Results for point defects in crystals that contain cadmium: maximum shift of a host atom and outward shift of the neighbours

Each of the 14 point defects in crystals that contain cadmium in the table was calculated with bond-order in LAMMPS 22 Jul 2025, and the rows give the resulting maximum shift of a host atom and outward shift of the neighbours.

| crystal | crystal structure | defect | max. shift of a host atom (Å) | mean outward shift of neighbours (Å) |
|---|---|---|---|---|
| ZnCdTe2 | I-42d | Zn vacancy, cell of 31 atoms | 0.1 | -0.14 |
| ZnCd5Te6 | P31m | Zn-on-Cd antisite (site 2 of 2), cell of 36 atoms | 0.1 | -0.14 |
| Cd5Te3Se2 | Cm | Se-on-Te antisite (site 2 of 3), cell of 30 atoms | 0.2 | -0.14 |
| Zn4CdTe5 | R3m | Zn vacancy (site 3 of 4), cell of 29 atoms | 0.2 | -0.11 |
| Cd3TeSe2 | P3m1 | Te vacancy (site 2 of 2), cell of 35 atoms | 0.2 | -0.11 |
| Cd2TeSe | R3m | Te vacancy, cell of 27 atoms | 0.1 | -0.08 |
| CdSe | wurtzite | Cd vacancy, cell of 35 atoms | 0.0 | 0.04 |
| CdTe | wurtzite | Cd vacancy, cell of 35 atoms | 0.1 | 0.06 |
| Cd8Te3Se5 | Cm | Cd vacancy (site 7 of 8), cell of 31 atoms | 0.1 | 0.08 |
| Zn3CdTe4 | P3m1 | Zn vacancy (site 2 of 3), cell of 31 atoms | 0.1 | 0.11 |
| Zn2CdTe3 | P3m1 | Cd-on-Zn antisite (site 1 of 2), cell of 24 atoms | 0.1 | 0.12 |
| Cd3Te2Se | Pm | Te-on-Se antisite (site 2 of 2), cell of 24 atoms | 0.2 | 0.12 |
| ZnCd3Te4 | P-43m | Cd-on-Zn antisite, cell of 32 atoms | 0.1 | 0.13 |
| Cd6TeSe5 | P3m1 | Te-on-Se antisite (site 5 of 5), cell of 36 atoms | 0.2 | 0.13 |

In these data the outward shift of the neighbours does not follow the maximum shift of a host atom in any evident way.